Listed are 7 crystals of four elements with their volume per atom and formation energy, as calculated by PBE in VASP 6.6.1. A note on the mass column. No calculation is needed for it. It comes from the chemical formula alone.

```json
[
  {"crystal": "MgSc2N2F2", "structure": "F-43m", "volume per atom (Å³)": 13.48, "formation energy (eV/atom)": -2.22, "mean atomic mass (u)": 25.75},
  {"crystal": "Zn2SiGeN4", "structure": "P2_1", "volume per atom (Å³)": 11.13, "formation energy (eV/atom)": -0.40, "mean atomic mass (u)": 35.94},
  {"crystal": "ZrHfTi2Si8", "structure": "C222", "volume per atom (Å³)": 15.37, "formation energy (eV/atom)": -0.52, "mean atomic mass (u)": 49.18},
  {"crystal": "AlGa3In4N8", "structure": "P-4", "volume per atom (Å³)": 13.62, "formation energy (eV/atom)": -0.26, "mean atomic mass (u)": 50.47},
  {"crystal": "HoMn3InSe6", "structure": "P1", "volume per atom (Å³)": 27.68, "formation energy (eV/atom)": -0.97, "mean atomic mass (u)": 83.49},
  {"crystal": "Sr2Hg2TeC", "structure": "P-6", "volume per atom (Å³)": 27.43, "formation energy (eV/atom)": -0.05, "mean atomic mass (u)": 119.34},
  {"crystal": "Sr3Co2Au6Sn3", "structure": "C2/m", "volume per atom (Å³)": 23.43, "formation energy (eV/atom)": -0.35, "mean atomic mass (u)": 137.05}
]
```

In this set, HoMn3InSe6 has the largest volume per atom: 27.68 Å³. Zn2SiGeN4 lies at the other end, with 11.13 Å³. The mean atomic mass and the volume per atom tend to rise together in this table. A crystal with a higher mean atomic mass will most often have a larger volume per atom. A few may break the pattern. The trend does not hold for every pair. Compare Sr3Co2Au6Sn3 with HoMn3InSe6. The mean atomic mass of Sr3Co2Au6Sn3 is 137.05 u, that of HoMn3InSe6 is 83.49 u. But the volume per atom of Sr3Co2Au6Sn3 is smaller, at 23.43 Å³ against 27.68 Å³. Look at the 3 crystals that contain nitrogen. On average their volume per atom is 12.74 Å³. For all the others it is 23.48 Å³.